### Calculated change in volume per atom and distance to the site's neighbours for phosphorus-doped crystals that contain germanium

Values of change in volume per atom and distance to the site's neighbours for 10 phosphorus-doped crystals that contain germanium follow. They were calculated with PBE in GPAW 26.7.0.

\begin{tabular}{lrrrr}
\hline
crystal & crystal structure & defect & change in volume (\%) & mean distance to neighbours (Å) \\
\hline
SiGe7 & R3m & P-doped, cell of 32 atoms & 0.726 & 2.4817 \\
Si3Ge7 & R3m & P-doped, cell of 40 atoms & 0.370 & 2.4677 \\
Si3Ge5 & P3m1 & P-doped, cell of 32 atoms & 0.173 & 2.4551 \\
Si5GeSn2 & R3m & P-doped, cell of 32 atoms & 0.074 & 2.5208 \\
Si5Ge & Cmc2\_1 & P-doped, cell of 36 atoms & -0.377 & 2.3799 \\
Ge & P4\_32\_12 & P-doped, cell of 24 atoms & -0.438 & 2.4668 \\
Si5Ge6Sn & Pmm2 & P-doped, cell of 24 atoms & -0.495 & 2.4790 \\
Si7Ge & Pm & P-doped, cell of 32 atoms & -0.943 & 2.3561 \\
Si5Ge3SnC3 & P3m1 & P-doped, cell of 36 atoms & -1.376 & 2.2797 \\
GeSe2 & I-42d & P-doped, cell of 24 atoms & -1.818 & 2.3533 \\
\hline
\end{tabular}

On the whole, the distance to the site's neighbours is larger where the change in volume per atom is larger. P-doped Si3Ge5 is an exception: its change in volume per atom is larger than that of P-doped Si5Ge6Sn (0.173 % against -0.495 %), yet its distance to the site's neighbours is smaller (2.4551 Å against 2.4790 Å). The change in volume per atom is largest for P-doped SiGe7 (0.726 %) and smallest for P-doped GeSe2 (-1.818 %).